**Table of maximum shift of a host atom and defect formation energy for gallium vacancies**

The table below lists the maximum shift of a host atom and defect formation energy of 15 gallium vacancies, all calculated with MACE-MPA-0+D3(BJ) in MACE.

```
crystal      crystal structure                                                            defect  max. shift of a host atom (Å)  defect formation energy (eV)
Ga2O3                     C2/m                        Ga vacancy (4-fold site), cell of 29 atoms                           0.17                           9.9
AlGa2N3                   P3m1                        Ga vacancy (site 1 of 2), cell of 23 atoms                           0.18                           7.5
AlGa2InO6                   R3                        Ga vacancy (site 1 of 2), cell of 39 atoms                           0.19                           8.9
AlGaCu2O4                 P2/m                                      Ga vacancy, cell of 31 atoms                           0.19                           5.3
ScAlGaInO6                  R3                                      Ga vacancy, cell of 39 atoms                           0.24                           8.7
Ga2CuAgSe4                 I-4                        Ga vacancy (site 2 of 2), cell of 31 atoms                           0.26                           2.5
Ga3AlAs4                  P3m1                        Ga vacancy (site 2 of 3), cell of 31 atoms                           0.28                           2.8
Ga2InAs3                  P3m1                        Ga vacancy (site 1 of 4), cell of 35 atoms                           0.36                           2.8
InGaZnO4                   R3m                                      Ga vacancy, cell of 27 atoms                           0.48                           8.4
Ga2In3As5                  R3m                        Ga vacancy (site 2 of 2), cell of 39 atoms                           0.51                           2.1
Ga4Se3S                   P3m1                        Ga vacancy (site 4 of 4), cell of 31 atoms                           0.81                           2.4
Ga8Te2Se3S3                 P1                        Ga vacancy (site 5 of 8), cell of 31 atoms                           1.17                           2.2
GaSe                       R3m                        Ga vacancy (site 2 of 2), cell of 27 atoms                           1.20                           2.3
Ga4TeSeS2                    –  Ga vacancy (next to 1 Ga, 2 S and 1 Se), sheet, cell of 31 atoms                           1.26                           2.1
Ga2TeSe                      –       Ga vacancy (next to 1 Ga and 3 Se), sheet, cell of 63 atoms                           1.37                           1.7
```

The maximum shift of a host atom and the defect formation energy largely run against each other here: a larger maximum shift of a host atom usually comes with a lower defect formation energy. Compare the Ga vacancy in InGaZnO4 and the Ga vacancy in Ga2CuAgSe4. The Ga vacancy in InGaZnO4 has the larger maximum shift of a host atom, 0.48 Å against 0.26 Å, yet the defect formation energy of the Ga vacancy in InGaZnO4, at 8.4 eV, is higher than the 2.5 eV of the Ga vacancy in Ga2CuAgSe4. The Ga vacancy in GaSe and the Ga vacancy in Ga2In3As5 form a further exception. At 1.20 Å, the Ga vacancy in GaSe has a larger maximum shift of a host atom than the Ga vacancy in Ga2In3As5, which reaches 0.51 Å. Its defect formation energy, however, is higher than that of the Ga vacancy in Ga2In3As5, with 2.3 eV against 2.1 eV. At the top end of the maximum shift of a host atom values sits the Ga vacancy in Ga2TeSe with 1.37 Å. At the bottom end is the Ga vacancy in Ga2O3 with 0.17 Å.

The energies below are for neutral defects, where atoms are exchanged with the pure elements.